Electron affinity, ionisation energy and band gap of films with (110) faces

Below are electron affinity, ionisation energy and band gap of 11 films with (110) faces. All values were calculated with PBE+D4 using VASP. All geometries come from a prior relaxation with PBEsol.

| crystal | crystal structure | film | electron affinity (eV) | ionisation energy (eV) | band gap (eV) |
|---|---|---|---|---|---|
| CaSO4(110) | F-43m | 6.0 Å | 2.311 | 7.444 | 5.13 |
| Si2N2O(110) | Cmc2_1 | 18.8 Å | 2.941 | 6.705 | 3.76 |
| Rb2IBr(110) | P4/mmm | 10.6 Å | 1.598 | 5.674 | 4.08 |
| ZnSe(110) | zinc blende | 6.0 Å | 3.631 | 5.624 | 1.99 |
| GaP(110) | – | 10 Å, P at the surface | 4.361 | 5.303 | 0.94 |
| RbBr(110) | CsCl type | 8.6 Å | 1.519 | 5.096 | 3.58 |
| RbI(110) | CsCl type | 15.4 Å | 1.685 | 4.932 | 3.25 |
| In2AsP(110) | – | 8 Å, As at the surface | 3.766 | 4.905 | 1.14 |
| InAs(110) | – | 9 Å, As at the surface | 4.016 | 4.885 | 0.87 |
| AlN(110) | rock salt | 17.2 Å | 3.272 | 4.530 | 1.26 |
| MgZnO2(110) | P4/mmm | 8.5 Å | 3.189 | 4.470 | 1.28 |

The electron affinity is largest for GaP(110) at 4.361 eV and smallest for RbBr(110) at 1.519 eV. The electron affinity and the band gap tend to move in opposite directions across the table.

Counterexample: CaSO4(110), electron affinity 2.311 eV, band gap 5.13 eV, against RbBr(110), electron affinity 1.519 eV, band gap 3.58 eV. The electron affinity is larger for CaSO4(110), the band gap larger. Likewise, Si2N2O(110) has a larger electron affinity than RbI(110), with 2.941 eV against 1.685 eV, but a larger band gap, with 3.76 eV against 3.25 eV. The 3 crystals that contain rubidium have a mean electron affinity of 1.601 eV, the others one of 3.436 eV.